For 15 crystals that contain tellurium we calculated the band gaps with PBE0@PBE in GPAW 26.7.0, and the table collects the results. One thing to keep in mind is that the structures were relaxed with PBEsol before these calculations were done. The column with the mean atomic mass needs no calculation at all. You can read it off the formula.

```
crystal             band gap (eV)  mean atomic mass (u)
Sr2TeSeO6 (Pm)              4.594                  47.8
K8TeSe3 (Pm-3m)             3.640                  56.4
Sr4TeSe3 (Pm-3m)            3.556                  89.4
Sr4Te3Se (Pm-3m)            3.222                 101.5
MoTeO6 (I4/m)               3.196                  39.9
Be3CdTe4 (Cm)               3.099                  81.2
Mg7PbTe2Se6 (Amm2)          3.096                  69.1
BaTe (rock salt)            2.852                 132.5
YTlTeS (C2/m)               2.754                 113.2
Cd4TeSe2S (Pmm2)            2.033                  95.9
AlGaIn2Te6 (P1)             1.986                 109.2
Pb4TeS3 (Cm)                1.851                 131.6
Zn3Cd3Te5Se (Cm)            1.828                 104.2
LiSbTe2 (R-3m)              1.586                  96.0
BaHfTe3 (Pnma)              1.498                 139.7
```

Roughly speaking, the crystals with the higher mean atomic mass are the ones with the smaller band gap, though there are exceptions. One pair that breaks the pattern is BaTe and LiSbTe2. The mean atomic mass of BaTe is 132.5 u and that of LiSbTe2 is 96.0 u, yet the band gap of BaTe, 2.852 eV, is larger than the 1.586 eV of LiSbTe2. The band gap spans from 1.498 eV for BaHfTe3 up to 4.594 eV for Sr2TeSeO6.